Point defects in crystals that contain gallium, calculated maximum atomic spin moment and gap between filled and empty levels

This memo covers 8 point defects in crystals that contain gallium. Their maximum atomic spin moment and gap between filled and empty levels were calculated with VASP using r2SCAN, and the results are tabulated below.

<table>
<tr><th>crystal</th><th>crystal structure</th><th>defect</th><th>max. spin moment of an atom (μB)</th><th>gap between filled and empty levels (eV)</th></tr>
<tr><td>GaN</td><td>wurtzite</td><td>Fe-doped, cell of 48 atoms</td><td>3.899</td><td>1.9</td></tr>
<tr><td>Al2Ga2SnO8</td><td>C2/m</td><td>Ga vacancy, cell of 38 atoms</td><td>0.759</td><td>0.1</td></tr>
<tr><td>Ga2O3</td><td>R-3c</td><td>16.7% N</td><td>0.574</td><td>1.1</td></tr>
<tr><td>GaInN2</td><td>Cm</td><td>Ga vacancy (site 2 of 3), cell of 35 atoms</td><td>0.553</td><td>0.0</td></tr>
<tr><td>InGaZnO4</td><td>R3m</td><td>Li-doped, cell of 28 atoms</td><td>0.501</td><td>0.3</td></tr>
<tr><td>GaCuSe2</td><td>I-42d</td><td>12.5% Hf</td><td>0.451</td><td>0.0</td></tr>
<tr><td>ScAl2GaN4</td><td>Pm</td><td>Cd-doped, cell of 32 atoms</td><td>0.142</td><td>0.0</td></tr>
<tr><td>AlGaIn2As4</td><td>R3m</td><td>As vacancy (next to 1 Ga and 3 In), cell of 31 atoms</td><td>0.099</td><td>0.0</td></tr>
</table>

On the whole, crystals with a larger maximum atomic spin moment also have a larger gap between filled and empty levels. The Ga vacancy in Al2Ga2SnO8 and Ga2O3 with 16.7% N are an exception: the maximum atomic spin moment of the Ga vacancy in Al2Ga2SnO8 is larger (0.759 μB against 0.574 μB), but its gap between filled and empty levels of 0.1 eV is smaller than that of Ga2O3 with 16.7% N (1.1 eV). Averaged over the 3 crystals that contain aluminium, the gap between filled and empty levels is 0.0 eV. For the others the mean is 0.7 eV.